### Change in volume per atom, density of states near the Fermi level and distance to the site's neighbours computed for point defects in crystals that contain nitrogen

The table lists the change in volume per atom, density of states near the Fermi level and distance to the site's neighbours of 8 point defects in crystals that contain nitrogen. All values were calculated with r2SCAN in VASP.

```
crystal   crystal structure    defect  change in volume (%)  DOS within 0.4 eV of the Fermi level (states/eV per atom)  mean distance to neighbours (Å)
TaNbN                  P31m  11.1% Sb                 1.625                                                       0.38                           2.4757
ZrHfTiN3               P3m1   8.33% P                 4.628                                                       0.36                           2.4241
Ta2W3CN4              P-6m2   8.33% O                 1.526                                                       0.33                           2.3598
Ti3Mo5N8               Pmm2   6.25% H                 0.155                                                       0.34                           2.2162
Ti4AlN5                R-3m     20% O                 0.764                                                       0.33                           2.2049
MoN                P6_3/mmc    25% Zn                -0.583                                                       0.25                           2.1885
Ta2N                  P-31m   11.1% O                 0.168                                                       0.39                           2.1726
VN                NiAs type   12.5% O                 0.461                                                       0.28                           2.0827
```

- The data show a tendency for the change in volume per atom and the distance to the site's neighbours to move together. A crystal with a larger change in volume per atom mostly has a larger distance to the site's neighbours.
- VN with 12.5% O runs against this tendency when compared with Ti3Mo5N8 with 6.25% H. Its change in volume per atom is larger, with 0.461 % as opposed to 0.155 %. Its distance to the site's neighbours, however, is smaller, with 2.0827 Å as opposed to 2.2162 Å.
- Of the crystals listed, ZrHfTiN3 with 8.33% P has the largest change in volume per atom, at 4.628 %. The smallest change in volume per atom belongs to MoN with 25% Zn, at -0.583 %.